# Calculated work function and net spin moment per atom for films that contain copper

The table lists work function and net spin moment per atom for 8 films that contain copper, all calculated with LDA in VASP. Relaxation of the structures had been done with PBEsol, ahead of the calculations listed here.

| crystal | crystal structure | film | work function (eV) | net moment per atom (μB) |
|---|---|---|---|---|
| Zn2CuPbO4(110) | – | 8 Å, Pb at the surface | 4.85 | 0.1 |
| CoCuAg2(110) | P4mm | 7.7 Å | 4.77 | 0.4 |
| CoCu(11-20) | R-3m | 8.6 Å | 4.83 | 0.8 |
| AlCoCu(110) | half-Heusler | 5.8 Å | 4.89 | 0.2 |
| Ni2Cu5(110) | – | 9 Å, Ni at the surface | 4.93 | 0.1 |
| CoCu2(001) | I4/mmm | 16.5 Å | 4.99 | 0.5 |
| NiCu(110) | P4/mmm | 3.5 Å | 5.26 | 0.2 |
| AlCoCu3(001) | – | 10 Å, Co at the surface | 4.90 | 0.2 |

The work function ranged from 4.77 eV for CoCuAg2(110) to 5.26 eV for NiCu(110). The work function and the net spin moment per atom did not follow each other in any clear way here. The 5 crystals that contain cobalt had a mean work function of 4.88 eV, the others one of 5.01 eV.